**Calculated lattice parameter c and mean nearest-neighbour distance of crystals of space group Pmc2_1 that contain arsenic**

Using MACE at the MACE-MPA-0 level, we obtained the lattice parameter c and mean nearest-neighbour distance of 14 crystals of space group Pmc2_1 that contain arsenic, as listed below.

```
crystal  c (Å)  mean nearest-neighbour distance (Å)
CrFeAs2  5.567                                 2.39
Al2AsP   6.521                                 2.41
AlBAsN   4.990                                 1.83
VCrAs2   5.835                                 2.43
GaAlAs2  6.657                                 2.48
AlInAs2  6.915                                 2.53
Ga2AsP   6.530                                 2.41
AlNi2As  5.313                                 2.36
GaNi2As  5.279                                 2.37
GaInAs2  6.936                                 2.54
AlGaAsP  6.510                                 2.41
Ru2AsP   5.649                                 2.33
CrCoAs2  5.564                                 2.38
CrRuAs2  5.775                                 2.45
```

Among the crystals listed, the largest lattice parameter c is found for GaInAs2, at 6.936 Å, while AlBAsN has the smallest, at 4.990 Å. With few exceptions, the mean nearest-neighbour distance is larger where the lattice parameter c is larger. For Al2AsP and CrRuAs2, the trend does not hold: the lattice parameter c is 6.521 Å for Al2AsP and 5.775 Å for CrRuAs2, whereas the mean nearest-neighbour distance is 2.41 Å and 2.45 Å, respectively, so the mean nearest-neighbour distance of Al2AsP is smaller.